In the table that follows, 18 crystals that contain chromium are listed together with their density of states near the Fermi level, maximum atomic spin moment and degree of spin polarisation near the Fermi level, as calculated with PBEsol in GPAW.

```
crystal	structure	DOS within 0.2 eV of the Fermi level (states/eV per atom)	max. spin moment of an atom (μB)	degree of spin polarisation (%)
MnCrTeS	P3m1	0.559	3.38	59
LaCrGe2	Cmcm	0.632	2.73	14
Sr2CrFeSe6	Fm-3m	0.919	2.72	17
CrW2CO2	Amm2	0.563	2.68	23
Zn2CrFe	P4/mmm	0.778	2.63	30
CrSn2	P6_222	0.703	2.50	14
MnCrBiP	P3m1	0.744	2.35	2
Cr2SbAs	Pmn2_1	0.582	2.32	12
Cr2MoN3	P-3m1	0.905	2.21	52
Cr2NClF2	Pmmm	0.406	2.07	30
La2CrNiO6	Fm-3m	0.639	2.04	100
Sr2CrCoO6	P4/mmm	0.582	1.91	17
Sr2CrO4	I4/mmm	0.374	1.73	91
Sc2CrN2O2	P-6m2	0.158	1.34	21
CrMoGe2S2	P2/m	0.603	0.98	15
Cr3Si4As2	C222	0.619	0.92	38
CrFeSiGe	P2_1	0.861	0.71	14
Nb2Cr2C3	I4/mmm	0.898	0.58	27
```

At one end of the range lies Sr2CrFeSe6, with a density of states near the Fermi level of 0.919 states/eV per atom, and at the other end lies Sc2CrN2O2, with a density of states near the Fermi level of 0.158 states/eV per atom. Within this set of crystals, the degree of spin polarisation near the Fermi level shows no evident dependence on the density of states near the Fermi level. The crystals LaCrGe2 and La2CrNiO6 have nearly the same density of states near the Fermi level (0.632 states/eV per atom and 0.639 states/eV per atom), yet their degrees of spin polarisation near the Fermi level differ clearly (14 % and 100 %). The 3 crystals that contain iron have a mean density of states near the Fermi level of 0.853 states/eV per atom, while the mean for the remaining crystals is 0.598 states/eV per atom.